## Ionisation energy, band gap and surface energy of films with (10-11) faces that contain oxygen

Listed below are 9 films with (10-11) faces that contain oxygen together with their ionisation energy, band gap and surface energy. The values come from r2SCAN calculations performed in VASP.

| crystal | crystal structure | film | ionisation energy (eV) | band gap (eV) | surface energy (J/m²) |
|---|---|---|---|---|---|
| TiFeO3(10-11) | R-3 | 8.3 Å | 4.09 | 0.2 | 1.286 |
| La2O3(10-11) | P-3m1 | 11.8 Å | 2.22 | 1.4 | 1.319 |
| LuInO3(10-11) | R-3 | 9.2 Å | 5.27 | 2.2 | 1.945 |
| KSbO3(10-11) | R-3 | 18.2 Å | 5.02 | 3.1 | 0.755 |
| CdTiO3(10-11) | R-3 | 17.4 Å | 6.39 | 3.2 | 1.204 |
| Rb2CO3(10-11) | P6_3/mcm | 4.1 Å | 3.71 | 3.4 | 0.143 |
| La2SO2(10-11) | P-3m1 | 6.2 Å | 4.99 | 3.5 | 0.609 |
| GaSiO3(10-11) | P-31m | 10.1 Å | 7.22 | 3.8 | 1.253 |
| TiO2(10-11) | P6_222 | 7.8 Å | 8.24 | 3.8 | 0.306 |

- There is a general tendency for the band gap to decrease as the surface energy increases, with some departures from it.
- GaSiO3(10-11) and Rb2CO3(10-11) run counter to this tendency. GaSiO3(10-11) has the higher surface energy of the two, 1.253 J/m² against 0.143 J/m², but a larger band gap, 3.8 eV against 3.4 eV.
- The surface energies range from 0.143 J/m² for Rb2CO3(10-11) to 1.945 J/m² for LuInO3(10-11).